The density and lattice parameter a of selected crystals with the cubic perovskite structure, as calculated

What follows is a table of density and lattice parameter a for 10 crystals with the cubic perovskite structure, computed with VASP 6.6.1 at the LDA level. No calculation is needed for the mean atomic mass, which is obtained from the composition given by the formula.

\begin{tabular}{lrrr}
\hline
crystal & mean atomic mass (u) & density (g/cm³) & a (Å) \\
\hline
SrCoO3 & 39 & 6.17 & 3.74 \\
KGeO3 & 32 & 4.92 & 3.78 \\
LaMgO3 & 42 & 6.14 & 3.85 \\
KNbO3 & 36 & 4.84 & 3.95 \\
KSnO3 & 41 & 5.12 & 4.06 \\
KMnF3 & 30 & 3.65 & 4.10 \\
SrZrO3 & 45 & 5.47 & 4.10 \\
PbZrO3 & 69 & 8.12 & 4.14 \\
KPbO3 & 59 & 6.58 & 4.20 \\
CsPbBr3 & 116 & 4.97 & 5.79 \\
\hline
\end{tabular}

The lattice parameters a and mean atomic masses in the table broadly rise together, so that a crystal with a larger lattice parameter a usually also has a higher mean atomic mass. One departure from this trend is KMnF3: its lattice parameter a of 4.10 Å is larger than that of LaMgO3 (3.85 Å), yet its mean atomic mass, 30 u, is lower than the 42 u of LaMgO3. Averaged over the 3 crystals that contain lead, the lattice parameter a is 4.71 Å. For the remaining crystals the mean is 3.94 Å. Because LDA usually gives slightly smaller volumes than are measured, the densities derived from it are slightly too high.